Calculated effective electron mass and effective hole mass of crystals that contain magnesium

This table holds calculated effective electron mass and effective hole mass for 11 crystals that contain magnesium. The calculations were done in VASP 6.6.1 at the mBJ level. We took the crystal structures from an earlier relaxation with r2SCAN. The mean atomic mass column needs no calculation, since it follows from the formula alone. It should be remembered that not all of these crystals need be makeable. The calculations do not decide this, and some exist only on paper.

```
crystal     structure  electron mass (mₑ)  hole mass (mₑ)  mean atomic mass (u)
Mg2SiGeO6          Cm               0.507           3.617                  24.5
Mg2GeSnO6          R3               0.421           2.224                  33.6
MgCdSiGeO6         R3               0.404           2.165                  33.3
Mg4ZnCdO6       P-3m1               0.649           1.880                  30.9
MgZn2CdO4          P1               0.379           1.308                  41.4
MgZnCdO3           Cm               0.372           1.258                  41.7
MgZnCd2O4          Pm               0.346           1.178                  47.3
MgZn5Cd2O8         Pm               0.342           1.141                  44.0
MgSc2S4        spinel               0.730           0.733                  34.6
MgCd2Se3       Cmc2_1               0.219           0.594                  81.0
MgZnSn2As4       Aem2               0.077           0.568                  78.3
```

Crystals with a higher mean atomic mass mostly have a smaller effective electron mass. The tendency does not hold for MgSc2S4 and Mg2SiGeO6. With 34.6 u against 24.5 u, MgSc2S4 has the higher mean atomic mass, but with 0.730 mₑ against 0.507 mₑ, its effective electron mass is larger. The effective electron mass ranges from 0.077 mₑ for MgZnSn2As4 to 0.730 mₑ for MgSc2S4.